### Ionisation energy and minimum direct gap of films with (10-10) faces

This table contains 12 films with (10-10) faces with their ionisation energy and minimum direct gap, calculated with PBE in VASP. Before the property calculations, each structure was relaxed with PBEsol.

```
crystal            crystal structure              film  ionisation energy (eV)  minimum direct gap (eV)
Sc2AlGa3N6(10-10)               P31m            14.8 Å                   4.185                    2.013
SiGe2Sn(10-10)                P6_3mc  10.7 Å, H-capped                   4.375                    0.452
AgCl(10-10)                 wurtzite             7.3 Å                   6.138                    1.490
ZnS(10-10)                  wurtzite            13.1 Å                   5.937                    2.333
BaCl2(10-10)                   P-62m            13.9 Å                   6.852                    4.758
CdSe(10-10)                 wurtzite            14.9 Å                   5.639                    1.089
Ge(10-10)                   P6_3/mmc  17.3 Å, H-capped                   4.154                    0.389
HgTe(10-10)                 wurtzite             4.0 Å                   4.962                    0.970
SiGe3(10-10)                  P6_3mc  10.3 Å, H-capped                   4.429                    0.804
ZnO(10-10)                  wurtzite             8.4 Å                   5.770                    1.031
ZnSe(10-10)                 wurtzite            10.3 Å                   5.609                    1.769
Ge3Sn(10-10)                   P-3m1   7.2 Å, H-capped                   4.419                    0.649
```

Of all entries, BaCl2(10-10) has the largest minimum direct gap, at 4.758 eV, and Ge(10-10) the smallest, at 0.389 eV. Ionisation energy and minimum direct gap tend to rise together across the table. One exception: ionisation energy is 4.962 eV for HgTe(10-10) and 4.185 eV for Sc2AlGa3N6(10-10), while minimum direct gap is 0.970 eV for HgTe(10-10) and 2.013 eV for Sc2AlGa3N6(10-10), so the minimum direct gap of HgTe(10-10) is smaller despite its higher ionisation energy. Mean minimum direct gap: 0.574 eV for the 4 crystals that contain germanium, 1.932 eV for the rest.